# Crystals that contain oxygen: volume per atom, density and formation energy

What follows are calculated volume per atom, density and formation energy for 14 crystals that contain oxygen. I did the calculations in CP2K 2026.2 at the LDA level. The mean atomic mass I list is simply worked out from the formula of each crystal.

| crystal | structure | mean atomic mass (u) | volume per atom (Å³) | density (g/cm³) | formation energy (eV/atom) |
|---|---|---|---|---|---|
| Si2CO6 | C2 | 18 | 9.854 | 3.1 | -2.39 |
| AlNO4 | I-4 | 17 | 10.359 | 2.8 | -1.39 |
| MgAlGa3CdO8 | R3m | 36 | 10.577 | 5.6 | -2.33 |
| SnO2 | Pbcn | 50 | 11.488 | 7.3 | -1.86 |
| Sc2O3 | R3m | 28 | 11.716 | 3.9 | -3.80 |
| Mg2GeSnO4 | Cm | 38 | 12.092 | 5.2 | -1.91 |
| In2Ge2O5 | P-3m1 | 51 | 12.966 | 6.5 | -1.24 |
| Mg3ZnO4 | P4mm | 25 | 14.512 | 2.9 | -2.04 |
| Cd2Ag3BiO6 | C2/m | 71 | 15.294 | 7.7 | -0.73 |
| CdSn5O6 | P4mm | 67 | 16.573 | 6.7 | -1.26 |
| MgSn2O3 | P4/nmm | 52 | 16.694 | 5.1 | -1.68 |
| Sn3PbO4 | Amm2 | 78 | 17.190 | 7.6 | -1.36 |
| Ca3GeO | Pm-3m | 42 | 19.972 | 3.5 | -1.72 |
| Sn6O | P-31m | 104 | 23.075 | 7.5 | -0.07 |

The formation energy ranges from -3.80 eV/atom for Sc2O3 up to -0.07 eV/atom for Sn6O. As far as I can see, mean atomic mass and formation energy tend to rise together here. One case that goes against this is MgAlGa3CdO8 and AlNO4: MgAlGa3CdO8 has the higher mean atomic mass of the two (36 u against 17 u), yet its formation energy of -2.33 eV/atom is lower than the -1.39 eV/atom of AlNO4. The volumes here are from LDA, which usually underestimates them slightly and so overestimates the densities.